### Calculated volume per atom, density and formation energy for a set of crystals of space group P2/m

For 7 crystals of space group P2/m, the volume per atom, density and formation energy given below were computed with SIESTA 5.4.2 at the PBEsol level. Values of the mean atomic mass follow from the formula of each crystal and are not calculation results.

```
crystal	volume per atom (Å³)	density (g/cm³)	formation energy (eV/atom)	mean atomic mass (u)
NbMo	16.41	9.55	-0.071	94.4
TaW3	16.10	18.88	-0.081	183.1
Ca4Li5Al3	23.16	1.65	-0.167	23.0
Na2LiSb3S6	20.75	4.07	-0.760	50.9
ZrHfMo2N4	10.83	9.92	-1.322	64.7
NbW3O8	11.18	9.56	-2.160	64.4
Hf3NbO8	12.26	8.53	-3.355	63.0
```

- The density generally runs counter to the volume per atom, being lower in crystals whose volume per atom is larger.
- One departure from the trend concerns TaW3 and NbW3O8: the volume per atom of TaW3 is larger (16.10 Å³ versus 11.18 Å³), yet its density (18.88 g/cm³) is higher than that of NbW3O8 (9.56 g/cm³).
- The higher density of TaW3 relative to NbW3O8, despite its larger volume per atom, follows from the mean atomic mass: 183.1 u for TaW3 against 64.4 u for NbW3O8.
- With volume per atom values of 16.41 Å³ and 16.10 Å³, NbMo and TaW3 are nearly matched, yet their density is 9.55 g/cm³ and 18.88 g/cm³, respectively.